This table holds distance to the site's neighbours, substitution energy and change in volume per atom for 9 point defects in crystals that contain zinc. The values come from r2SCAN+SOC calculations in the unnamed code.

| crystal | crystal structure | defect | mean distance to neighbours (Å) | substitution energy (eV) | change in volume (%) |
|---|---|---|---|---|---|
| MgZn2Hg2Te5 | I-4m2 | Au-doped, cell of 50 atoms | 2.733 | 2.5 | -0.6 |
| ZnCu2GeSe4 | I-42m | Sb-doped, cell of 32 atoms | 2.661 | 1.0 | 2.2 |
| Zn2GeSnN4 | Pc | Sb-doped, cell of 32 atoms | 2.013 | 2.8 | 2.9 |
| Cu2ZnSnS4 | I-4 | Ta-doped, cell of 40 atoms | 2.316 | 1.7 | 1.9 |
| ZnO | wurtzite | Te-doped, cell of 36 atoms | 2.341 | 4.7 | 3.5 |
| ZnS | P6_3mc | Be-doped, cell of 32 atoms | 2.171 | -0.3 | -1.8 |
| Zn2Si2As3P | C2 | Te-doped, cell of 32 atoms | 2.625 | 1.8 | 2.6 |
| ZnSnAs2 | I-42d | Si-doped, cell of 32 atoms | 2.402 | 0.1 | -2.0 |
| Cu2ZnSnSe4 | I-42m | Li-doped, cell of 40 atoms | 2.496 | -1.8 | 0.5 |

Crystals with a higher substitution energy mostly have a larger change in volume per atom. One exception: Au-doped MgZn2Hg2Te5 has a higher substitution energy than Sb-doped ZnCu2GeSe4 (2.5 eV against 1.0 eV), while its change in volume per atom is smaller (-0.6 % against 2.2 %). Likewise, Si-doped ZnSnAs2 has a higher substitution energy than Li-doped Cu2ZnSnSe4 (0.1 eV against -1.8 eV), while its change in volume per atom is smaller: -2.0 % against 0.5 %. The substitution energy averages 0.3 eV over the 3 crystals that contain copper and 1.9 eV over all others. The substitution energy is highest for Te-doped ZnO (4.7 eV) and lowest for Li-doped Cu2ZnSnSe4 (-1.8 eV). Only neutral defects are considered, and atoms are exchanged with the pure elements in computing their energies.